### Table of calculated density of states near the Fermi level and Fermi velocity for crystals of space group R-3m

Listed below are the density of states near the Fermi level and Fermi velocity of 6 crystals of space group R-3m, as calculated with r2SCAN+rVV10 using VASP. Structural relaxation was carried out with PBE+D3(BJ) before the calculations reported here. The column for the mean atomic mass contains no calculated results, since this quantity is determined by the formula.

| crystal | mean atomic mass (u) | DOS within 0.2 eV of the Fermi level (states/eV per atom) | mean Fermi velocity (×10⁵ m/s) |
|---|---|---|---|
| TaS2 | 81.69 | 0.46 | 5.7 |
| TaSe2 | 112.96 | 0.49 | 5.5 |
| TaTe2 | 145.38 | 0.59 | 5.3 |
| NbSe2 | 83.62 | 0.56 | 5.0 |
| NbS2 | 52.34 | 0.54 | 4.8 |
| YCl | 62.18 | 1.63 | 1.0 |

The Fermi velocities and densities of states near the Fermi level in the table are broadly anticorrelated: crystals with a higher Fermi velocity mostly show a lower density of states near the Fermi level. This trend is not followed by TaTe2 and NbS2. For TaTe2, the Fermi velocity is 5.3 ×10⁵ m/s and the density of states near the Fermi level is 0.59 states/eV per atom, while for NbS2 they are 4.8 ×10⁵ m/s and 0.54 states/eV per atom. Thus the Fermi velocity of TaTe2 is higher, but its density of states near the Fermi level is higher. Along the series TaS2 0.46 states/eV per atom, TaSe2 0.49 states/eV per atom, TaTe2 0.59 states/eV per atom, in which one element is replaced by the one below it in the same group, the density of states near the Fermi level increases at each step.